Films that contain indium: ionisation energy and minimum direct gap

This table presents the ionisation energy and minimum direct gap of 13 films that contain indium. The values were computed with PBE using CP2K 2026.2. The atomic positions and cell shapes had been optimized beforehand with r2SCAN.

| crystal | crystal structure | film | ionisation energy (eV) | minimum direct gap (eV) |
|---|---|---|---|---|
| In2O3(0001) | R-3c | 7.3 Å | 6.59 | 1.59 |
| InAgSe2(110) | I-42d | 6.4 Å | 5.67 | 1.45 |
| In2AsP(11-20) | R3m | 4.2 Å | 5.34 | 1.80 |
| GaIn4P5(11-20) | R3m | 6.1 Å | 5.28 | 0.85 |
| AlIn2As3(100) | I-4m2 | 6.3 Å | 5.00 | 0.83 |
| GaIn3Te4(100) | I-42m | 4.1 Å | 4.94 | 0.73 |
| ScAlIn2N4(010) | Cm | 8.5 Å | 4.83 | 1.20 |
| GaIn2Sb2As(11-20) | P3m1 | 6.6 Å | 4.70 | 0.57 |
| AlGaIn3Sb5(11-20) | R3m | 9.0 Å | 4.58 | 0.95 |
| GaInSb2(11-20) | R3m | 9.1 Å | 4.58 | 0.88 |
| YGaIn2N4(010) | Cm | 7.1 Å | 4.47 | 0.95 |
| YSc2In3N6(100) | C2/m | 13.9 Å | 4.32 | 1.78 |
| ScInN2(010) | Pmmn | 4.6 Å | 4.05 | 1.76 |

In these data the ionisation energy shows no consistent dependence on the minimum direct gap. The minimum direct gap ranges from 0.57 eV for GaIn2Sb2As(11-20) to 1.80 eV for In2AsP(11-20). Averaged over the 6 crystals that contain gallium, the minimum direct gap is 0.82 eV. For the remaining crystals the average is 1.49 eV.